The table below lists the mean nearest-neighbour distance and density of 19 crystals that contain tellurium. I calculated all values with LDA in SIESTA 5.4.2.

| crystal | structure | mean nearest-neighbour distance (Å) | density (g/cm³) |
|---|---|---|---|
| HgSn3Te3Se | Amm2 | 2.883 | 7.396 |
| Bi4Te3S3 | R3m | 2.949 | 7.613 |
| Cd5Te4Se | I-4 | 2.711 | 5.931 |
| PtSnTe2S2 | P2/m | 2.538 | 7.419 |
| Mo2Te2SeS | P3m1 | 2.555 | 7.298 |
| LiSbTe2 | C2 | 2.943 | 5.797 |
| Sn4TeSe2S | Pmm2 | 2.911 | 6.128 |
| MoTe2 | P2_1/m | 2.732 | 7.927 |
| Zn5TeSe3S | Imm2 | 2.426 | 5.319 |
| Na2Cd2TeC | Pmm2 | 2.500 | 4.876 |
| GaCuTe2 | I-42d | 2.565 | 6.046 |
| MgCdTe2 | P-3m1 | 2.965 | 6.212 |
| ZnCdHg2Te4 | P-42m | 2.707 | 6.971 |
| PtSnTe4 | P-3m1 | 2.844 | 8.495 |
| HfTe2 | C2/m | 2.842 | 8.607 |
| ScSbTe3 | P2/m | 2.898 | 6.119 |
| ReTe2 | Pa-3 | 2.667 | 10.808 |
| Ge2Sn2Te3Se | Pm | 2.808 | 6.395 |
| In2Te3 | C2/m | 2.931 | 6.915 |

Of all entries, MgCdTe2 has the largest mean nearest-neighbour distance, at 2.965 Å, and Zn5TeSe3S the smallest, at 2.426 Å. The mean nearest-neighbour distance and density columns show no clear relation to each other.